## Calculated change in volume per atom and distance to the site's neighbours, point defects in crystals that contain beryllium

I computed change in volume per atom and distance to the site's neighbours for 12 point defects in crystals that contain beryllium with PET-OMat-S+D3(BJ), using UPET 0.3.1. The results are in the table.

| crystal | crystal structure | defect | change in volume (%) | mean distance to neighbours (Å) |
|---|---|---|---|---|
| Be3HgS4 | Cm | 16.7% Ga | 4.22 | 2.3678 |
| BeO | P4_2/mnm | Ga-doped, cell of 32 atoms | 3.56 | 1.8379 |
| BeGeS3 | R3m | Bi-doped, cell of 35 atoms | 3.10 | 2.6894 |
| BeSiN2 | Pna2_1 | S-doped, cell of 64 atoms | 1.61 | 2.0467 |
| BeS | zinc blende | 6.25% As | 1.61 | 2.1645 |
| BeCdTeSe | P3m1 | 11.1% Sb | 1.42 | 2.3488 |
| BeTe | wurtzite | 12.5% Bi | 0.83 | 2.4650 |
| SrBe3O4 | P-62c | K-doped, cell of 48 atoms | 0.37 | 2.9017 |
| BeBr2 | Ibam | Se-doped, cell of 30 atoms | −0.36 | 2.1654 |
| BeCl2 | Ibam | 25% Se | −0.66 | 2.1910 |
| ZnBe3O4 | I-42m | B-doped, +0.5% biaxial strain in the (001) plane, cell of 40 atoms | −1.00 | 1.5114 |
| BeI2 | Ibam | 25% B | −1.26 | 2.3893 |

I find no clear relation between the change in volume per atom and the distance to the site's neighbours in this table. The distance to the site's neighbours is largest for K-doped SrBe3O4, with 2.9017 Å, and smallest for B-doped ZnBe3O4, with 1.5114 Å.